## Crystals that contain oxygen: volume per atom, effective electron mass and effective hole mass

This table lists 15 crystals that contain oxygen. For each one it gives the volume per atom, effective electron mass and effective hole mass. All values were calculated with SCAN in VASP.

```
crystal            volume per atom (Å³)  electron mass (mₑ)  hole mass (mₑ)
LaLuAl2O6 (R32)                   10.38                 1.5           0.975
Ba3SnO4 (Amm2)                    20.11                 1.2           0.704
LaScO3 (R-3c)                     13.29                 1.2           0.865
MgCr2O4 (spinel)                  10.38                 1.0           2.626
Cu2O (Pn-3m)                      12.71                 0.9           0.414
V2MoO8 (Cmm2)                     12.87                 0.9           1.874
HfTiPb2O6 (Fm-3m)                 12.88                 0.8           0.461
BaZr2SnO6 (Amm2)                  14.71                 0.7           2.743
Sr3Hf2O7 (I4/mmm)                 14.48                 0.5           1.395
InCuO2 (P6_3/mmc)                 13.67                 0.5           2.825
MgAl2SnO6 (R32)                    9.43                 0.4           0.738
Sr3PbO4 (Pm-3m)                   17.25                 0.3           0.176
SiGeSn2O8 (Immm)                  10.27                 0.3           1.363
MgAs2O6 (P-42_1m)                  9.72                 0.2           2.319
MgZnCd2O4 (Amm2)                  14.55                 0.2           0.523
```

Here's a pair worth a look. Volume per atom: 10.38 Å³ for LaLuAl2O6, 10.27 Å³ for SiGeSn2O8. Close. Effective electron mass: 1.5 mₑ and 0.3 mₑ. Not close. The volume per atom doesn't tell you much about the effective electron mass here. They aren't related in any clear way.